The table below gives the calculated effective hole mass and band gap of 7 crystals of space group P-4m2, obtained with LDA in SIESTA. Relaxation of the structures had been done with PBEsol ahead of these runs.

| crystal | hole mass (mₑ) | band gap (eV) |
|---|---|---|
| AlBP2 | 0.32 | 0.55 |
| AlBAs2 | 0.22 | 0.72 |
| Al3GaSb4 | 0.13 | 0.83 |
| Al3InSb4 | 0.13 | 0.90 |
| TiSi3C4 | 0.68 | 1.01 |
| YTaO4 | 1.33 | 2.20 |
| Hf2SiGeO8 | 3.44 | 2.57 |

On the whole, the effective hole mass is larger where the band gap is larger. The tendency does not hold for Al3InSb4 against AlBP2: the band gap is larger for Al3InSb4 (0.90 eV against 0.55 eV), whereas its effective hole mass is smaller (0.13 mₑ against 0.32 mₑ). Of these crystals, Hf2SiGeO8 has the largest band gap, at 2.57 eV, whilst AlBP2 has the smallest band gap, at 0.55 eV. Splitting the table, the 4 crystals that contain aluminium give a mean band gap of 0.75 eV, the remainder 1.93 eV.